Calculations with PBE0@PBE, carried out in GPAW 26.7.0, gave the band gaps of 9 crystals that contain caesium shown in the table. These calculations were performed on structures previously relaxed with LDA. Unlike the other columns, the mean atomic mass was derived from the chemical formula rather than from the calculations.

```
crystal,band gap (eV),mean atomic mass (u)
CsPbBr2F (P4/mmm),3.04,103.8
Cs3TaO8 (I-42m),6.62,59.0
Cs2YAgF6 (Fm-3m),6.15,57.7
Cs2RbYF6 (Fm-3m),9.53,55.4
Cs2RbTaO8 (I-42m),6.70,55.0
CsRb2TaO8 (I-42m),6.48,51.1
Cs2KYF6 (Fm-3m),10.08,50.8
Cs2LiYF6 (Fm-3m),10.95,47.6
CsZnBAsPO8 (P1),7.00,34.1
```

The mean atomic mass tended to be lower where the band gap was larger, with some exceptions. Compared with CsRb2TaO8, Cs2RbYF6 had a larger band gap (9.53 eV against 6.48 eV) but a higher mean atomic mass (55.4 u against 51.1 u), contrary to the trend. Cs2KYF6 and CsZnBAsPO8 also ran counter to the tendency, in that Cs2KYF6 had a larger band gap than CsZnBAsPO8 (10.08 eV and 7.00 eV, respectively) but a mean atomic mass that was higher (50.8 u compared with 34.1 u). The 4 crystals that contain yttrium had a mean band gap of 9.18 eV, compared with 5.97 eV for the remainder.